Table of density, mean nearest-neighbour distance and formation energy for crystals that contain copper

Calculations with LDA in GPAW gave the density, mean nearest-neighbour distance and formation energy of 8 crystals that contain copper, which the table reports.

| crystal | structure | density (g/cm³) | mean nearest-neighbour distance (Å) | formation energy (eV/atom) |
|---|---|---|---|---|
| Al8CuAg6Pt | Pmmm | 7.7 | 2.722 | −0.1796 |
| GaCuSe2 | P4/mmm | 7.0 | 2.568 | −0.2702 |
| Al4CuPt | I422 | 6.8 | 2.544 | −0.4665 |
| CuSe2 | Pa-3 | 6.9 | 2.403 | −0.1123 |
| AlNiCu | half-Heusler | 6.2 | 2.353 | 0.0193 |
| Cu2ZnSnS4 | I-42m | 4.9 | 2.276 | −0.5738 |
| BaSrCuO3 | Imm2 | 6.2 | 2.127 | −2.2846 |
| CaCeCuO4 | Aem2 | 6.1 | 2.031 | −2.6610 |

The density is highest for Al8CuAg6Pt, at 7.7 g/cm³, and lowest for Cu2ZnSnS4, at 4.9 g/cm³. As a tendency, the crystals with the larger mean nearest-neighbour distances also have the higher densities. Compared with CuSe2, Al4CuPt has a larger mean nearest-neighbour distance (2.544 Å against 2.403 Å) but a density that is lower (6.8 g/cm³ against 6.9 g/cm³). This pair runs against the tendency.

The densities here are probably slightly too high, since LDA usually gives volumes slightly smaller than measured. Not all of these crystals are necessarily possible to make. Calculations of this type cannot decide that, and some exist only on paper.